Debye temperature, longitudinal speed of sound, Young's modulus and bulk modulus of crystals that contain tungsten from calculation

We calculated the Debye temperature, longitudinal speed of sound, Young's modulus and bulk modulus of 15 crystals that contain tungsten with PET-OMat-S in UPET. The results are collected in the table.

```json
[
  {"crystal": "Pt2WSnS8", "structure": "C2/m", "elastic Debye temperature (K)": 235, "longitudinal speed of sound (km/s)": 3.522, "Young's modulus (GPa)": 59.3, "bulk modulus (GPa)": 42.01},
  {"crystal": "TaV2W", "structure": "Heusler", "elastic Debye temperature (K)": 206, "longitudinal speed of sound (km/s)": 4.339, "Young's modulus (GPa)": 83.1, "bulk modulus (GPa)": 200.53},
  {"crystal": "WP2O8", "structure": "Pnnm", "elastic Debye temperature (K)": 448, "longitudinal speed of sound (km/s)": 6.270, "Young's modulus (GPa)": 111.0, "bulk modulus (GPa)": 101.12},
  {"crystal": "Nb3W5", "structure": "R32", "elastic Debye temperature (K)": 287, "longitudinal speed of sound (km/s)": 4.752, "Young's modulus (GPa)": 191.6, "bulk modulus (GPa)": 231.33},
  {"crystal": "WPO5", "structure": "P4/nmm", "elastic Debye temperature (K)": 545, "longitudinal speed of sound (km/s)": 6.923, "Young's modulus (GPa)": 211.7, "bulk modulus (GPa)": 167.60},
  {"crystal": "Nb3Co6AgW3", "structure": "Cm", "elastic Debye temperature (K)": 390, "longitudinal speed of sound (km/s)": 5.298, "Young's modulus (GPa)": 246.2, "bulk modulus (GPa)": 208.55},
  {"crystal": "NbWMo2", "structure": "P2/m", "elastic Debye temperature (K)": 375, "longitudinal speed of sound (km/s)": 5.606, "Young's modulus (GPa)": 255.6, "bulk modulus (GPa)": 243.47},
  {"crystal": "TaW2Mo", "structure": "P4/mmm", "elastic Debye temperature (K)": 321, "longitudinal speed of sound (km/s)": 4.888, "Young's modulus (GPa)": 259.2, "bulk modulus (GPa)": 257.48},
  {"crystal": "TiTaCo12W2", "structure": "Amm2", "elastic Debye temperature (K)": 483, "longitudinal speed of sound (km/s)": 5.820, "Young's modulus (GPa)": 320.4, "bulk modulus (GPa)": 224.13},
  {"crystal": "TaWSi3Ge", "structure": "Amm2", "elastic Debye temperature (K)": 503, "longitudinal speed of sound (km/s)": 6.107, "Young's modulus (GPa)": 332.3, "bulk modulus (GPa)": 183.69},
  {"crystal": "NbW2CN2", "structure": "Cm", "elastic Debye temperature (K)": 490, "longitudinal speed of sound (km/s)": 6.340, "Young's modulus (GPa)": 350.6, "bulk modulus (GPa)": 313.33},
  {"crystal": "ReW3", "structure": "P4/mmm", "elastic Debye temperature (K)": 352, "longitudinal speed of sound (km/s)": 5.016, "Young's modulus (GPa)": 356.4, "bulk modulus (GPa)": 302.40},
  {"crystal": "W6Mo", "structure": "Fmmm", "elastic Debye temperature (K)": 368, "longitudinal speed of sound (km/s)": 5.168, "Young's modulus (GPa)": 357.9, "bulk modulus (GPa)": 286.68},
  {"crystal": "ZrWN2", "structure": "P-3m1", "elastic Debye temperature (K)": 612, "longitudinal speed of sound (km/s)": 6.984, "Young's modulus (GPa)": 476.3, "bulk modulus (GPa)": 289.82},
  {"crystal": "NbWMoC3", "structure": "Amm2", "elastic Debye temperature (K)": 659, "longitudinal speed of sound (km/s)": 7.602, "Young's modulus (GPa)": 505.9, "bulk modulus (GPa)": 329.51}
]
```

The Debye temperature ranges from 206 K for TaV2W to 659 K for NbWMoC3. The Debye temperature and the longitudinal speed of sound tend to rise together: a higher Debye temperature usually comes with a higher longitudinal speed of sound. Pt2WSnS8 and TaV2W run against this tendency. The Debye temperature is 235 K for Pt2WSnS8 and 206 K for TaV2W, but the longitudinal speed of sound of Pt2WSnS8, 3.522 km/s, is lower than that of TaV2W, 4.339 km/s. Not all of these crystals are necessarily accessible in practice. The calculations do not address this, and some structures are purely hypothetical.